Crystals that contain tungsten: elastic constant C11, transverse speed of sound, longitudinal speed of sound and elastic constant C44

In this section I turn to 11 crystals that contain tungsten. Their elastic constant C11, transverse speed of sound, longitudinal speed of sound and elastic constant C44, as listed below, come from calculations with r2SCAN that I carried out in the unnamed plane-wave code.

```
crystal   structure  C11 (GPa)  transverse speed of sound (km/s)  longitudinal speed of sound (km/s)  C44 (GPa)
WB         I4_1/amd     599.54                             3.766                                 6.5     243.45
VWSi4        P4/mmm     353.23                             4.977                                 7.8     226.13
Re2W3          R-3m     581.73                             2.939                                 5.4     164.18
TaCo6W        P-6m2     501.15                             3.375                                 6.1     130.58
Ti3Al2W3        R32     272.06                             2.684                                 5.3      78.26
Cu4W           I4/m     260.59                             1.750                                 4.6      68.16
TiTaRuW       F-43m     377.73                             2.387                                 5.0      65.92
TaWGe          I4mm     305.72                             2.360                                 4.7      63.18
CdWN2      P6_3/mmc     482.13                             2.717                                 5.3      40.05
Au4W           I4/m     229.03                             1.284                                 3.5      32.22
Al6CuW       P4/mmm     172.24                             2.327                                 5.4      16.92
```

Of the crystals in the table, VWSi4 has the highest transverse speed of sound, 4.977 km/s, and Au4W the lowest, 1.284 km/s. Looking down the table, I see that the crystals with a higher longitudinal speed of sound mostly show a higher transverse speed of sound too. A counterexample: Al6CuW (longitudinal speed of sound 5.4 km/s, transverse speed of sound 2.327 km/s) and Ti3Al2W3 (longitudinal speed of sound 5.3 km/s, transverse speed of sound 2.684 km/s). The longitudinal speed of sound of Al6CuW is higher, yet its transverse speed of sound is lower.